Calculations with GLLB-SC in GPAW supplied the band gap and effective electron mass shown below for 12 crystals of two elements. The geometries were taken from an earlier relaxation with PBEsol. The mean atomic mass is not a calculated result but follows directly from the formula.

\begin{tabular}{lrrrr}
\hline
crystal & structure & band gap (eV) & electron mass (mₑ) & mean atomic mass (u) \\
\hline
Ge3N4 & I-43d & 3.260 & 0.226 & 39.13 \\
AlP & wurtzite & 3.292 & 0.335 & 28.98 \\
SrS & rock salt & 4.865 & 0.445 & 59.84 \\
SiS2 & I-42d & 5.101 & 0.513 & 30.74 \\
Ga2O3 & Cmc2\_1 & 5.337 & 0.390 & 37.49 \\
BaO2 & I4/mmm & 5.395 & 0.561 & 56.44 \\
K2Se & antifluorite & 5.541 & 0.408 & 52.39 \\
K2S & antifluorite & 6.082 & 0.453 & 36.75 \\
ZrO2 & P2\_1/c & 6.658 & 1.589 & 41.07 \\
HfO2 & P2\_1/c & 7.011 & 1.413 & 70.16 \\
SiO2 & P4\_12\_12 & 9.835 & 0.582 & 20.03 \\
BaF2 & fluorite & 12.671 & 0.521 & 58.44 \\
\hline
\end{tabular}

A larger band gap generally goes with a larger effective electron mass in this table, with some exceptions. Compared with SiS2, K2Se has the larger band gap (5.541 eV against 5.101 eV) and yet the smaller effective electron mass (0.408 mₑ against 0.513 mₑ). Of the crystals listed, BaF2 has the largest band gap, at 12.671 eV, and Ge3N4 the smallest, at 3.260 eV.